Overview of the calculated band gaps of crystals that contain rubidium

For 13 crystals that contain rubidium, the band gaps were calculated with WC. The calculations were performed with ABINIT 10.8.3, and the results are collected in the table. Structural relaxation was carried out with PBEsol before the calculations reported here. Unlike the other columns, the mean atomic mass is not obtained from the calculations but from the formula of each crystal.

| crystal | mean atomic mass (u) | band gap (eV) |
|---|---|---|
| CsRbZrI3Br3 (C2) | 103.33 | 1.82 |
| Rb2Sn2O3 (R-3m) | 65.19 | 0.96 |
| Rb2GeF6 (P-3m1) | 39.73 | 6.07 |
| CsRbTlSbCl6 (F-43m) | 75.72 | 1.16 |
| Rb3TaO8 (I-42m) | 47.11 | 3.22 |
| CsRbYTlCl6 (F-43m) | 72.44 | 3.89 |
| CsRbScTlCl6 (F-43m) | 68.04 | 3.23 |
| RbGeI2Br (Cm) | 98.36 | 0.73 |
| CsRbGeI3Br3 (C2) | 101.27 | 0.00 |
| RbLiMgF4 (P4/mmm) | 27.53 | 5.64 |
| CsRbTlBiCl6 (F-43m) | 84.44 | 1.72 |
| RbKGeF6 (P3m1) | 34.58 | 6.07 |
| RbKSn2O3 (R-3m) | 58.57 | 0.91 |

In general, a larger band gap is accompanied by a lower mean atomic mass. This trend is not followed by CsRbZrI3Br3 and RbKSn2O3. For CsRbZrI3Br3, the band gap is 1.82 eV and the mean atomic mass is 103.33 u, while for RbKSn2O3 they are 0.91 eV and 58.57 u. Thus the band gap of CsRbZrI3Br3 is larger, but its mean atomic mass is higher.

A further exception is found for CsRbYTlCl6 and Rb2Sn2O3: CsRbYTlCl6 has the larger band gap of the two (3.89 eV against 0.96 eV), yet its mean atomic mass (72.44 u) is higher than that of Rb2Sn2O3 (65.19 u). The mean band gap amounts to 5.93 eV for the 3 crystals that contain fluorine and to 1.76 eV for all other crystals in the table. It is known that WC usually gives band gaps smaller than those measured.